Density and volume per atom across crystals that contain silver

Using the unnamed code with r2SCAN, we computed the density and volume per atom of 12 crystals that contain silver. The table summarizes the results.

| crystal | density (g/cm³) | volume per atom (Å³) |
|---|---|---|
| InAg (R-3m) | 8.916 | 20.74 |
| Cd2AgCCl (P4mm) | 6.814 | 18.53 |
| Ti3Co4Ag (C2/m) | 7.883 | 12.83 |
| SrAg5 (P6/mmm) | 8.017 | 21.64 |
| In3Ag2 (C2/m) | 8.516 | 21.85 |
| AgNbO3 (C2/m) | 5.145 | 16.06 |
| ZnCuAgPt (Pmm2) | 12.408 | 14.45 |
| Ag2Sn (Cmcm) | 9.197 | 20.13 |
| CaAg (CsCl type) | 4.907 | 25.03 |
| AlAg (CsCl type) | 6.825 | 16.40 |
| ScAgS2 (P-42_1m) | 4.653 | 19.36 |
| LiAg3 (Cu3Au type) | 8.302 | 16.53 |

Comparing volume per atom with density across the table reveals no clear pattern. In g/cm³, the density is 1.6605 times the mean atomic mass in u divided by the volume per atom in Å³. The largest volume per atom in the table belongs to CaAg (25.03 Å³), the smallest to Ti3Co4Ag (12.83 Å³).